Computed density, band gap and volume per atom across crystals that contain platinum

The table below lists the density, band gap and volume per atom of 6 crystals that contain platinum, calculated with sX-LDA in VASP 6.6.1.

```
crystal  structure  density (g/cm³)  band gap (eV)  volume per atom (Å³)
Hf3Pt        Pm-3n           16.615          0.000                  18.3
Nb3Pt        Pm-3n           11.739          0.000                  16.8
PtS2     CdI2 type            8.056          0.593                  17.8
PtS2        P6_3mc            7.759          0.993                  18.5
ZrPt2S6      P-31m            6.006          1.632                  20.7
Zr2PtS6      P-31m            4.896          1.592                  21.5
```

Crystals with a larger band gap mostly have a lower density, though not in every case. Compare ZrPt2S6 with Zr2PtS6. The band gap of ZrPt2S6 is larger (1.632 eV against 1.592 eV), yet its density (6.006 g/cm³) is higher than that of Zr2PtS6 (4.896 g/cm³).